Listed: 7 crystals of the WC type, with their Fermi velocity and formation energy from PBE calculations in VASP.

```
crystal  mean Fermi velocity (×10⁵ m/s)  formation energy (eV/atom)
AlSb                             12.062                        0.27
TiC                               2.621                       -0.21
GaSb                             11.000                        0.15
LiHg                              9.228                       -0.26
LuHf                              2.760                        0.09
CaEu                              2.318                        0.00
InSb                             10.592                        0.11
```

Formation energy and Fermi velocity mostly rise together: a higher formation energy usually means a higher Fermi velocity. CaEu and LiHg go against this. CaEu has the higher formation energy (0.00 eV/atom against -0.26 eV/atom), yet its Fermi velocity is lower: 2.318 ×10⁵ m/s against 9.228 ×10⁵ m/s.